**Calculated Young's modulus, Drude plasma energy and Debye temperature of crystals of the Cu3Au type**

Using PBE calculations run in VASP, the Young's modulus, Drude plasma energy and Debye temperature were determined for 11 crystals of the Cu3Au type. The results are shown below.

| crystal | Young's modulus (GPa) | Drude plasma energy (eV) | elastic Debye temperature (K) |
|---|---|---|---|
| PdIr3 | 364.4 | 8.012 | 366 |
| CoTc3 | 364.2 | 7.507 | 502 |
| TaCo3 | 348.7 | 4.263 | 483 |
| TiPt3 | 286.4 | 2.405 | 340 |
| Ni3Si | 271.3 | 1.783 | 550 |
| Co3Au | 233.9 | 6.559 | 388 |
| TiPd3 | 229.9 | 2.572 | 400 |
| ZnPt3 | 187.5 | 6.267 | 267 |
| AgPt3 | 171.0 | 6.355 | 248 |
| CuPd3 | 136.7 | 6.535 | 295 |
| Cu3Pd | 130.2 | 6.850 | 320 |

The Drude plasma energy and the Debye temperature do not appear to be related in any consistent way for these crystals. The two ends of the range in Drude plasma energy are marked by PdIr3, with 8.012 eV, and by Ni3Si, with 1.783 eV.